All values in the table come from r2SCAN calculations in GPAW, and they cover the ionisation energy, minimum direct gap, surface energy and electron affinity of 17 films with (111) faces.

| crystal | crystal structure | film | ionisation energy (eV) | minimum direct gap (eV) | surface energy (J/m²) | electron affinity (eV) |
|---|---|---|---|---|---|---|
| K2PtBr6(111) | Fm-3m | 17.3 Å | 6.52 | 1.483 | 0.08 | 5.1 |
| Ag2O(111) | Pn-3m | 11.1 Å | 5.07 | 0.567 | 0.65 | 4.5 |
| Rb2PdCl6(111) | Fm-3m | 5.7 Å | 7.06 | 1.811 | 0.10 | 5.2 |
| CdF2(111) | fluorite | 6.2 Å | 8.54 | 4.258 | 0.47 | 4.5 |
| Cs2SnCl6(111) | Fm-3m | 6.2 Å | 7.14 | 3.529 | 0.08 | 3.6 |
| Rb2S(111) | antifluorite | 13.6 Å | 2.99 | 2.394 | 0.17 | 0.8 |
| K2Te(111) | antifluorite | 14.3 Å | 3.65 | 2.617 | 0.16 | 1.1 |
| SrF2(111) | fluorite | 9.9 Å | 8.10 | 7.275 | 0.43 | 0.9 |
| Mg3P2(111) | Pn-3m | 6.9 Å | 4.24 | 1.835 | 0.49 | 2.4 |
| BaCl2(111) | fluorite | 8.4 Å | 7.41 | 6.240 | 0.21 | 1.3 |
| Ca2Si(111) | antifluorite | 4.1 Å | 2.80 | 1.251 | 0.54 | 1.9 |
| Mg2Si(111) | antifluorite | 14.6 Å | 3.34 | 1.535 | 0.67 | 2.6 |
| Cs2ZrI6(111) | Fm-3m | 20.0 Å | 5.87 | 2.205 | 0.06 | 3.7 |
| Cs2TeCl6(111) | Fm-3m | 18.1 Å | 6.24 | 3.010 | 0.08 | 3.3 |
| CaCl2(111) | fluorite | 7.6 Å | 7.73 | 5.859 | 0.20 | 1.9 |
| K2S(111) | antifluorite | 17.0 Å | 3.32 | 2.659 | 0.20 | 0.7 |
| Cs2TeI6(111) | Fm-3m | 13.4 Å | 6.00 | 1.777 | 0.06 | 4.2 |

As far as this table goes, knowing the electron affinity tells you little about the surface energy. A mean surface energy of 0.07 J/m² holds for the 4 crystals that contain caesium, compared with 0.34 J/m² for the others.